Crystals that contain arsenic, calculated bulk modulus, density, shear modulus and maximum zone-centre phonon frequency without LO shift

We calculated bulk modulus, density, shear modulus and maximum zone-centre phonon frequency without LO shift for 6 crystals that contain arsenic with r2SCAN, using the unnamed plane-wave code. The table gives the results.

```
crystal             bulk modulus (GPa)  density (g/cm³)  shear modulus (GPa)  max. phonon at Γ, no LO shift (cm⁻¹)
Al2AsP (R3m)                     82.84             3.06                 48.2                                421.55
AlGa2In3As6 (P31m)               63.61             5.19                 35.0                                336.69
In2AsP (Pm)                      62.79             5.14                 31.5                                322.59
AlInBiAs (Pm)                    50.19             5.88                 26.1                                320.82
Mo2SbAs (P-6m2)                 171.55             9.04                 97.5                                273.38
GaAs (zinc blende)               72.28             5.28                 47.7                                265.06
```

Crystals with a higher density mostly have a lower maximum zone-centre phonon frequency without LO shift. An exception: the density of AlGa2In3As6 is higher than that of In2AsP (5.19 g/cm³ against 5.14 g/cm³), whereas its maximum zone-centre phonon frequency without LO shift is higher (336.69 cm⁻¹ against 322.59 cm⁻¹). The mean density is 4.71 g/cm³ for the 3 crystals that contain aluminium and 6.49 g/cm³ for the remainder. AlGa2In3As6 and GaAs match closely in density, at 5.19 g/cm³ and 5.28 g/cm³, while their maximum zone-centre phonon frequency without LO shift values, 336.69 cm⁻¹ and 265.06 cm⁻¹, are clearly apart. The density is highest for Mo2SbAs, at 9.04 g/cm³, and lowest for Al2AsP, at 3.06 g/cm³.